**Calculated lattice parameter a, entropy at 298 K and transverse speed of sound of crystals of space group Fm-3m**

This page collects calculated lattice parameter a, entropy at 298 K and transverse speed of sound for 7 crystals of space group Fm-3m. The calculations used r2SCAN as implemented in VASP 6.6.1.

```
crystal    a (Å)  entropy at 298 K (J/(K·mol of atoms))  transverse speed of sound (km/s)
Ba2NbAlO6  7.973                                     20                              4.05
Ba2TiNbO6  8.147                                     21                              4.09
VCr3       5.711                                     22                              3.79
Ba2TiSnO6  8.128                                     22                              4.05
Ba2HfTiO6  8.155                                     23                              3.92
VMo3       6.221                                     26                              3.40
V3Mo       6.050                                     28                              2.06
```

There is a general tendency for the entropy at 298 K to be lower in crystals where the transverse speed of sound is higher. Ba2TiNbO6 and Ba2NbAlO6 break the pattern. Ba2TiNbO6 has the higher transverse speed of sound, 4.09 km/s to 4.05 km/s, but its entropy at 298 K is higher, 21 J/(K·mol of atoms) to 20 J/(K·mol of atoms). Among the 3 crystals that contain vanadium, the entropy at 298 K averages 25 J/(K·mol of atoms). The other crystals average 22 J/(K·mol of atoms). The highest entropy at 298 K in the table belongs to V3Mo (28 J/(K·mol of atoms)), the lowest to Ba2NbAlO6 (20 J/(K·mol of atoms)).